**Density of states near the Fermi level and maximum atomic spin moment across a set of crystals that contain manganese**

VASP 6.6.1 was used with r2SCAN to calculate density of states near the Fermi level and maximum atomic spin moment. The calculations cover 11 crystals that contain manganese. The table below gives the results. The structures used here come from a prior relaxation with PBEsol. The column for mean atomic mass does not come from the calculations. It is derived from the formula of each crystal.

| crystal | DOS within 0.2 eV of the Fermi level (states/eV per atom) | max. spin moment of an atom (μB) | mean atomic mass (u) |
|---|---|---|---|
| MnCr3S4 (P2/m) | 0.55 | 3.690 | 42.4 |
| MnCoNi5Pd (Pmm2) | 0.82 | 3.540 | 64.2 |
| LuMn2Sb2 (P-3m1) | 0.50 | 3.866 | 105.7 |
| CaMnSn (P4/nmm) | 0.59 | 3.950 | 71.2 |
| MnAg3 (Pmm2) | 0.43 | 4.114 | 94.6 |
| BaYMn2O5 (P4/mmm) | 0.15 | 3.925 | 46.2 |
| LaEuMn2O6 (P4/mmm) | 0.65 | 6.332 | 49.7 |
| Mn3CoNiPt (P4mm) | 0.24 | 3.863 | 79.6 |
| Mn2Co3Ni3 (Pmm2) | 0.72 | 3.350 | 57.8 |
| Mn2Te3 (R-3c) | 0.58 | 3.509 | 98.5 |
| LaMnRuSi2 (I-4m2) | 0.31 | 3.111 | 70.2 |

Knowing the density of states near the Fermi level of a crystal in this table says little about its maximum atomic spin moment. The maximum atomic spin moment is largest for LaEuMn2O6 (6.332 μB) and smallest for LaMnRuSi2 (3.111 μB).